The following table presents calculated values of the band gaps for 10 crystals with the wurtzite structure. The calculations were performed in GPAW 26.7.0 with MS2. The crystal structures used in these calculations had previously been relaxed with r2SCAN. The mean atomic mass requires no calculation. It is obtained from the formula of each crystal.

| crystal | mean atomic mass (u) | band gap (eV) |
|---|---|---|
| InN | 64 | 0.000 |
| GeSn | 96 | 0.000 |
| InSb | 118 | 0.000 |
| InBi | 162 | 0.000 |
| GaSb | 96 | 0.302 |
| SiSn | 73 | 0.643 |
| SiGe | 50 | 0.822 |
| CdSe | 96 | 0.954 |
| AlP | 29 | 2.396 |
| ZnS | 49 | 2.574 |

Separating the 3 crystals that contain indium from the remainder gives mean values of the band gap of 0.000 eV and 1.099 eV, respectively. Crystals with a higher mean atomic mass tend to have a smaller band gap, although the relation is not strict. The tendency does not hold for CdSe and InN. The mean atomic mass is 96 u for CdSe and 64 u for InN, but the band gap of CdSe, 0.954 eV, is larger than the 0.000 eV of InN.